Table of mean nearest-neighbour distance, shear modulus and maximum zone-centre phonon frequency without LO shift for crystals of space group C2/m

The table lists the mean nearest-neighbour distance, shear modulus and maximum zone-centre phonon frequency without LO shift of 10 crystals of space group C2/m, calculated with PET-OMat-S in UPET.

| crystal | mean nearest-neighbour distance (Å) | shear modulus (GPa) | max. phonon at Γ, no LO shift (cm⁻¹) |
|---|---|---|---|
| Zn5Ni4Pt | 2.51 | 57.6 | 238.35 |
| TaCo5 | 2.45 | 89.4 | 241.51 |
| Al5Co2Pt3 | 2.53 | 58.0 | 339.53 |
| Ge4C | 2.12 | 54.8 | 619.21 |
| Zr6C5N | 2.34 | 159.7 | 635.16 |
| YScAlN3 | 2.16 | 95.9 | 645.79 |
| Sc4Ga3N7 | 2.11 | 113.6 | 664.80 |
| HfTa3C4 | 2.25 | 186.8 | 677.96 |
| Co2PdPtO4 | 1.94 | 93.5 | 695.13 |
| Si3Ge2SnN8 | 1.87 | 184.7 | 833.36 |

The highest shear modulus belongs to HfTa3C4 at 186.8 GPa, the lowest shear modulus to Ge4C at 54.8 GPa. Where the maximum zone-centre phonon frequency without LO shift is higher, the shear modulus is usually higher too. Co2PdPtO4 goes against this: its maximum zone-centre phonon frequency without LO shift is higher than that of Zr6C5N (695.13 cm⁻¹ against 635.16 cm⁻¹), yet its shear modulus is lower (93.5 GPa against 159.7 GPa). Sc4Ga3N7 (664.80 cm⁻¹) and HfTa3C4 (677.96 cm⁻¹) hardly differ in maximum zone-centre phonon frequency without LO shift, but their shear modulus is 113.6 GPa and 186.8 GPa. Averaged over the 3 crystals that contain platinum, the shear modulus is 69.7 GPa. For the others it is 126.4 GPa. Calculations of this kind do not show whether all of these crystals can be made, and some exist only on paper.